### Table of films that contain copper: work function and surface energy

With r2SCAN in VASP, the work function and surface energy were calculated for 11 films that contain copper. The results are listed in the table.

```
crystal         crystal structure    film  work function (eV)  surface energy (J/m²)
Cu2Pt(010)                 P2_1/m   6.7 Å               4.582                    1.9
Cu2GeSe3(010)                  Cc   6.0 Å               5.320                    0.4
Al3CuPt(11-20)               P3m1   4.2 Å               4.753                    1.4
MgCu4P2(001)             P4_2/mnm   9.3 Å               4.883                    1.0
Ti2Cu(001)                 I4/mmm  21.2 Å               3.970                    2.8
TiCu2AgW(110)                I4mm   5.7 Å               4.162                    2.0
Al3NiCuPt(110)               P4mm   4.2 Å               4.856                    1.3
NiCu5(100)                   C2/m  15.0 Å               4.413                    1.8
Cu2SiTe3(100)                Imm2   6.3 Å               5.241                    0.3
CuPSe(001)                   Pnma   5.4 Å               4.935                    1.0
Cu3Ge(10-11)             P6_3/mmc  12.2 Å               4.500                    1.3
```

In most cases, a higher surface energy goes with a smaller work function. Exceptions may occur. Against this tendency, the work function of Al3CuPt(11-20) (4.753 eV) is larger than that of Cu3Ge(10-11) (4.500 eV), although Al3CuPt(11-20) has a higher surface energy (1.4 J/m² against 1.3 J/m²). At the top of the range in work function stands Cu2GeSe3(010), with 5.320 eV. At the bottom stands Ti2Cu(001), with 3.970 eV.